Computed band gap, electron affinity and ionisation energy for a set of films with (110) faces

The table below lists the band gap, electron affinity and ionisation energy of 7 films with (110) faces. All values were calculated with PBE in SIESTA. Structural relaxation was done in advance with LDA, and these calculations start from the relaxed structures.

```json
[
  {"crystal": "Cs2NaScF6(110)", "crystal structure": "Fm-3m", "film": "12.1 Å", "band gap (eV)": 6.406, "electron affinity (eV)": 0.99, "ionisation energy (eV)": 7.4},
  {"crystal": "LuYN2(110)", "crystal structure": "P4/mmm", "film": "4.7 Å", "band gap (eV)": 0.358, "electron affinity (eV)": 2.08, "ionisation energy (eV)": 2.4},
  {"crystal": "SiC(110)", "crystal structure": "zinc blende", "film": "6.1 Å, H-capped", "band gap (eV)": 2.494, "electron affinity (eV)": 2.70, "ionisation energy (eV)": 5.2},
  {"crystal": "ZnTe(110)", "crystal structure": "zinc blende", "film": "10.6 Å", "band gap (eV)": 2.229, "electron affinity (eV)": 2.79, "ionisation energy (eV)": 5.0},
  {"crystal": "ScInN2(110)", "crystal structure": "P4/mmm", "film": "11.3 Å", "band gap (eV)": 0.221, "electron affinity (eV)": 3.39, "ionisation energy (eV)": 3.6},
  {"crystal": "SiO2(110)", "crystal structure": "I-4", "film": "18.5 Å", "band gap (eV)": 4.045, "electron affinity (eV)": 3.82, "ionisation energy (eV)": 7.9},
  {"crystal": "Sb4Te5Se(110)", "crystal structure": "C2/m", "film": "7.1 Å", "band gap (eV)": 0.530, "electron affinity (eV)": 4.10, "ionisation energy (eV)": 4.6}
]
```

The ionisation energy and the band gap mostly move in the same direction. A crystal with a higher ionisation energy usually also has a larger band gap. Compare ScInN2(110) and LuYN2(110): the ionisation energy is higher for ScInN2(110) (3.6 eV as opposed to 2.4 eV), yet the band gap of ScInN2(110) is smaller, at 0.221 eV against 0.358 eV.